We calculated the mean nearest-neighbour distance and surface energy of 14 films that contain bismuth with PBE. The calculations were run in VASP. The results are in the table.

```
crystal          crystal structure    film  mean nearest-neighbour distance (Å)  surface energy (J/m²)
Mg3Bi2(11-20)                P-3m1   7.1 Å                                 2.96                   0.46
BiSb(11-20)                    R3m   4.5 Å                                 3.01                   0.23
Rb3Bi(0001)               P6_3/mmc  11.6 Å                                 3.84                   0.15
Au3Bi(001)                    Pmmn  12.3 Å                                 2.88                   0.33
AgBiO2(110)                 Pmc2_1  10.6 Å                                 2.18                   0.17
BiSI(010)                     Pnma   6.2 Å                                 2.73                   0.31
InBBiAs(11-20)                 R3m   4.1 Å                                 2.25                   0.30
Ba2InBi(010)                  Amm2   5.3 Å                                 3.30                   0.54
LaBi(001)                rock salt  13.3 Å                                 3.29                   0.45
Bi2SO2(101)                 I4/mmm   3.7 Å                                 2.28                   0.25
PtBi2(001)                    Pa-3   3.4 Å                                 2.68                   0.57
BiSb3Te5Se(010)                 Cm   4.3 Å                                 2.76                   0.15
InBi(100)                   P4/nmm   7.5 Å                                 3.25                   0.37
Ba2TaBiO6(010)                C2/m   9.1 Å                                 2.15                   0.79
```

For these crystals, the mean nearest-neighbour distance does not follow the surface energy in any clear way. Rb3Bi(0001) has the largest mean nearest-neighbour distance in the table, at 3.84 Å. Ba2TaBiO6(010) has the smallest mean nearest-neighbour distance, at 2.15 Å.